This entry collects change in volume per atom, maximum gap near the Fermi level and distance to the site's neighbours of 11 point defects in crystals that contain oxygen, each obtained with PBEsol in the unnamed code.

| crystal | crystal structure | defect | change in volume (%) | max. gap near the Fermi level (eV) | mean distance to neighbours (Å) |
|---|---|---|---|---|---|
| SrWO4 | I4_1/a | 25% Lu | -6.5 | 3.803 | 2.3468 |
| K3NaSe2O8 | P-3m1 | V-doped, cell of 42 atoms | 0.6 | 3.728 | 1.7071 |
| ScAl2InO6 | R3 | Ti-doped, cell of 40 atoms | 1.7 | 3.395 | 2.0120 |
| Sr3V2O8 | R-3m | Hf-doped, cell of 26 atoms | 3.8 | 3.260 | 1.9129 |
| Nb2O5 | C2/c | Sb-doped, cell of 42 atoms | -0.2 | 2.647 | 1.9952 |
| NaLiTaNbO6 | R3 | Pb-doped, cell of 40 atoms | 2.8 | 2.377 | 2.5570 |
| MgZnO2 | R-3m | F-doped, cell of 28 atoms | 3.1 | 2.208 | 2.2577 |
| LuYGa2O6 | Imm2 | 16.7% Cl | 22.1 | 2.032 | 2.6062 |
| Zr2HfTiO8 | P2 | N-doped, cell of 48 atoms | 0.4 | 1.961 | 2.0736 |
| TiO2 | Imma | Er-doped, +3% biaxial strain in the (100) plane, cell of 30 atoms | 2.0 | 1.676 | 2.1249 |
| In2O3 | R-3c | 6.25% Cu | -1.5 | 0.722 | 2.0643 |

In this set, changes in volume per atom and distances to the site's neighbours vary without any clear connection. The change in volume per atom of LuYGa2O6 with 16.7% Cl, 22.1 %, is the largest change in volume per atom listed, while that of SrWO4 with 25% Lu, -6.5 %, is the smallest change in volume per atom.